For 13 crystals of space group Cm that contain oxygen, the band gaps were calculated with HSE06, using the unnamed code, and are collected in the table that follows. The geometries were not optimized anew: they had been relaxed beforehand with PBE. It should be kept in mind that the mean atomic mass follows from the formula alone and is not a computed result.

| crystal | band gap (eV) | mean atomic mass (u) |
|---|---|---|
| AlGaO3 | 4.750 | 28.9 |
| TaNbAl2O8 | 4.642 | 38.0 |
| Y2TaAsO8 | 4.239 | 46.8 |
| MgSnBi2O6 | 4.106 | 65.7 |
| MgZnO2 | 3.553 | 30.4 |
| ZnSnBi2O6 | 3.276 | 69.8 |
| MgZn2O3 | 3.107 | 33.8 |
| GaInO3 | 2.753 | 46.5 |
| Li2TiCoO4 | 2.681 | 23.1 |
| MgSn3O4 | 1.899 | 55.6 |
| Zn2CdO3 | 1.727 | 48.5 |
| Zn4CdGeO6 | 1.698 | 45.2 |
| Zn4CdSnO6 | 1.004 | 49.1 |

The largest band gap in the table belongs to AlGaO3 (4.750 eV), the smallest to Zn4CdSnO6 (1.004 eV). No clear tendency links the band gap with the mean atomic mass in this set of crystals.